For 6 point defects in crystals that contain molybdenum, maximum atomic spin moment and distance to the site's neighbours were calculated with PBE+D3(BJ) using VASP. The results are given below.

```
crystal,crystal structure,defect,max. spin moment of an atom (μB),mean distance to neighbours (Å)
VMoSe4,P-6m2,"Bi-doped, cell of 24 atoms",0.85,2.7715
VMoTe2S2,P-6m2,"In-doped, cell of 24 atoms",0.83,2.5991
VMoSe2S2,P3m1,"P-doped, cell of 24 atoms",0.76,2.4188
VMoSeS3,P3m1,"Fe-doped, cell of 24 atoms",0.00,2.2914
VMoS4,P-6m2,"Br-doped, cell of 24 atoms",0.00,2.5389
VMo3S8,P-6m2,12.5% Br,0.00,2.5063
```

The data show a tendency for distance to the site's neighbours to increase with maximum atomic spin moment: entries with a larger maximum atomic spin moment mostly have a larger distance to the site's neighbours. Compared with Br-doped VMoS4, P-doped VMoSe2S2 has a larger maximum atomic spin moment (0.76 μB against 0.00 μB) but a smaller distance to the site's neighbours (2.4188 Å against 2.5389 Å), contrary to the tendency.